**Distance to the site's neighbours, change in volume per atom and density of states near the Fermi level in point defects in crystals that contain niobium**

This table reports calculated distance to the site's neighbours, change in volume per atom and density of states near the Fermi level for 10 point defects in crystals that contain niobium. The calculations used PBEsol in VASP 6.6.1.

| crystal | crystal structure | defect | mean distance to neighbours (Å) | change in volume (%) | DOS within 0.4 eV of the Fermi level (states/eV per atom) |
|---|---|---|---|---|---|
| Nb3Sn | Pm-3n | Sb-doped, cell of 32 atoms | 2.93 | -0.12 | 1.1 |
| NbMo2 | P-3m1 | 25% Ta | 2.76 | 0.13 | 0.6 |
| TaNbN | P4/nmm | S-doped, cell of 24 atoms | 2.41 | 3.70 | 0.5 |
| NbAl | Cmmm | 16.7% Zn | 2.85 | -0.83 | 0.5 |
| Nb2VCN2 | P-6m2 | Bi-doped, cell of 24 atoms | 2.36 | 5.93 | 0.5 |
| NbC | rock salt | 6.25% N | 2.28 | -0.17 | 0.4 |
| Ti5NbC3N3 | Cm | 11.1% Se | 2.40 | 4.36 | 0.3 |
| TiNbC2 | R-3m | V-doped, cell of 28 atoms | 2.14 | -0.79 | 0.3 |
| KSrNbPO6 | F-43m | Sc-doped, cell of 40 atoms | 2.10 | 0.24 | 0.3 |
| TaNb3As2P2 | Pmm2 | 12.5% S | 2.53 | -0.18 | 0.3 |

The distance to the site's neighbours ranges from 2.10 Å for Sc-doped KSrNbPO6 to 2.93 Å for Sb-doped Nb3Sn. Across the table, distance to the site's neighbours and density of states near the Fermi level tend to increase together: crystals with a larger distance to the site's neighbours mostly have a higher density of states near the Fermi level.

TaNb3As2P2 with 12.5% S and Bi-doped Nb2VCN2 run counter to this trend. The distance to the site's neighbours is 2.53 Å for TaNb3As2P2 with 12.5% S and 2.36 Å for Bi-doped Nb2VCN2, whereas the density of states near the Fermi level is 0.3 states/eV per atom and 0.5 states/eV per atom, so that the density of states near the Fermi level of TaNb3As2P2 with 12.5% S is lower despite its larger distance to the site's neighbours. A similar departure occurs for Ti5NbC3N3 with 11.1% Se and NbC with 6.25% N. Although Ti5NbC3N3 with 11.1% Se has the larger distance to the site's neighbours (2.40 Å, compared with 2.28 Å for NbC with 6.25% N), the density of states near the Fermi level of Ti5NbC3N3 with 11.1% Se is lower, at 0.3 states/eV per atom against 0.4 states/eV per atom. Averaged over the 4 crystals that contain carbon, the distance to the site's neighbours is 2.29 Å. For the remaining crystals, the mean is 2.60 Å.